Calculated net spin moments per atom of crystals that contain manganese

The table lists the net spin moments per atom of 18 crystals that contain manganese, calculated with r2SCAN in GPAW. The formula, not the calculation, gives the mean atomic mass.

| crystal | mean atomic mass (u) | net moment per atom (μB) |
|---|---|---|
| MgMn2O4 (I4_1/a) | 28.31 | 1.14 |
| Ca3Mn2O7 (Cmc2_1) | 28.51 | 0.50 |
| Ti2MnO4 (spinel) | 30.67 | 0.43 |
| Mn2AlB2 (Cmmm) | 31.70 | 0.18 |
| MnNi2O4 (spinel) | 33.76 | 1.00 |
| MnClF (half-Heusler) | 36.46 | 1.67 |
| Sr3Mn2O8 (R-3m) | 38.52 | 0.31 |
| Sr2Mn2O5 (Pbam) | 40.57 | 0.89 |
| Mn3AlC (Pm-3m) | 40.76 | 1.84 |
| Mn3WO6 (R-3) | 44.46 | 1.50 |
| KMnAgCl6 (P312) | 46.07 | 0.33 |
| Mn3Si (Fm-3m) | 48.22 | 0.75 |
| MnAlCo2 (Heusler) | 49.95 | 1.04 |
| MnFe2Co (P4mm) | 56.39 | 2.64 |
| MgMn6Sn6 (P6/mmm) | 82.01 | 1.52 |
| Mn4Hg2TeSe5 (P3m1) | 95.28 | 1.67 |
| CsMnI3 (P6_3/mmc) | 113.71 | 0.00 |
| Cs2MnTe2 (Ibam) | 115.19 | 1.00 |

The net spin moment per atom ranges from 0.00 μB for CsMnI3 to 2.64 μB for MnFe2Co. The net spin moment per atom and the mean atomic mass show no clear relation in this table. Similar net spin moment per atom does not imply similar mean atomic mass: Mn3WO6 and MgMn6Sn6 have 1.50 μB and 1.52 μB but 44.46 u and 82.01 u.